Calculated elastic constant C12, elastic constant C13 and maximum zone-centre phonon frequency without LO shift of crystals of space group P4mm

We calculate the elastic constant C12, elastic constant C13 and maximum zone-centre phonon frequency without LO shift of 9 crystals of space group P4mm with PET-OMat-S, using UPET, and collect the results in the table below.

\begin{tabular}{lrrr}
\hline
crystal & C12 (GPa) & C13 (GPa) & max. phonon at Γ, no LO shift (cm⁻¹) \\
\hline
TiAlCoNi & 120 & 143 & 363 \\
MnFeNi2 & 30 & 104 & 273 \\
Zn2SnSbP & 30 & 34 & 200 \\
MnFe2Ni7Pd2 & 125 & 132 & 272 \\
TiCuPtW & 239 & 175 & 253 \\
Ta3Nb4Ru7 & 147 & 183 & 213 \\
Al2NiCu & 134 & 98 & 354 \\
CrFe2Ni & 27 & 76 & 305 \\
FeCo2Pd & 70 & 145 & 245 \\
\hline
\end{tabular}

Of all entries, TiCuPtW shows the highest elastic constant C12 (239 GPa) and CrFe2Ni the lowest (27 GPa). In general, a higher elastic constant C12 goes with a higher elastic constant C13 in this table. Al2NiCu and FeCo2Pd go against the tendency. The elastic constant C12 of Al2NiCu is higher (134 GPa, compared with 70 GPa), and still its elastic constant C13 is lower: 98 GPa compared with 145 GPa.